For 19 crystals of space group P4/mmm the table gives volume per atom and density. The numbers were calculated with PBE, run in the unnamed code. The mean atomic mass column comes from the formula alone, not from the calculations.

```
crystal   volume per atom (Å³)  density (g/cm³)  mean atomic mass (u)
Sc2GeTe2                  42.2              3.3                 83.55
Na                        39.9              1.0                 22.99
NaBi                      29.0              6.7                115.98
GeSn5Se6                  27.0              5.8                 95.00
NbMo3Te2                  24.2              7.3                105.99
Ta2Bi2O                   20.6             12.9                159.17
Sc2GeSe                   19.7              5.1                 60.38
ZrIn2F6                   19.3              4.2                 48.32
NaHfO                     17.9              6.7                 72.49
CaZr2N2                   17.1              4.9                 50.11
Al2Rh                     17.0              5.1                 52.29
ScAl2P3                   17.0              3.1                 31.97
CsTlH4                    16.5              5.7                 56.89
W3C                       14.0             16.7                140.88
Al3B2N                    12.8              2.5                 19.43
Hf3TiN4                   11.3             11.7                 79.92
MoH4                       9.2              3.6                 20.00
CuH8                       8.4              1.6                  7.96
MnH4                       7.4              2.6                 11.79
```

- A higher mean atomic mass usually comes with a higher density here, with some exceptions.
- The trend fails for Sc2GeTe2 and Al2Rh. Sc2GeTe2 leads in mean atomic mass, 83.55 u to 52.29 u, and yet its density of 3.3 g/cm³ is lower than the 5.1 g/cm³ of Al2Rh.
- Sc2GeTe2 is less dense than Al2Rh despite its heavier atoms because they take up more room, 42.2 Å³ per atom against 17.0 Å³. Density is mean atomic mass divided by volume per atom, so the larger volume explains it.
- The density spans from Na, at 1.0 g/cm³, to W3C, at 16.7 g/cm³.

Volumes from PBE are usually slightly larger than measured ones, and densities correspondingly slightly lower.